### Calculated density and effective hole mass of crystals that contain zirconium

The table lists the density and effective hole mass of 10 crystals that contain zirconium, calculated with PBEsol in VASP.

```
crystal        structure  density (g/cm³)  hole mass (mₑ)
SrSc2ZrO6         P2_1/c            4.176             2.4
ZrSn3C4            P-43m            6.400             0.7
Zr2HfSiC4           P3m1            6.233             1.2
Zr2SnPbO6           Pmm2            7.011             0.5
Zr2SnPb3O9            Pm            8.282             0.8
Zr2Hf2TeSe3S4         P1            4.631             1.7
CaZrPb2O6           P4mm            7.205             1.1
Li2ZrSiO5         P4/nmm            3.607             1.5
Zr3Si2O10           C2/m            4.662             1.5
Zr3SnO4F6          Fm-3m            5.897             0.8
```

Zr2SnPb3O9 shows the highest density in the table (8.282 g/cm³), while Li2ZrSiO5 shows the lowest density (3.607 g/cm³). A higher density tends to go with a smaller effective hole mass, although not in every case. Take Zr2SnPb3O9 and Zr2SnPbO6. The density of Zr2SnPb3O9 is higher, 8.282 g/cm³ against 7.011 g/cm³, but its effective hole mass, 0.8 mₑ, is larger than that of Zr2SnPbO6, 0.5 mₑ. Likewise, CaZrPb2O6 and ZrSn3C4 do not follow the pattern. With 7.205 g/cm³, CaZrPb2O6 has the higher density of the two, compared with 6.400 g/cm³ for ZrSn3C4, yet the effective hole mass of CaZrPb2O6 (1.1 mₑ) is larger than that of ZrSn3C4 (0.7 mₑ).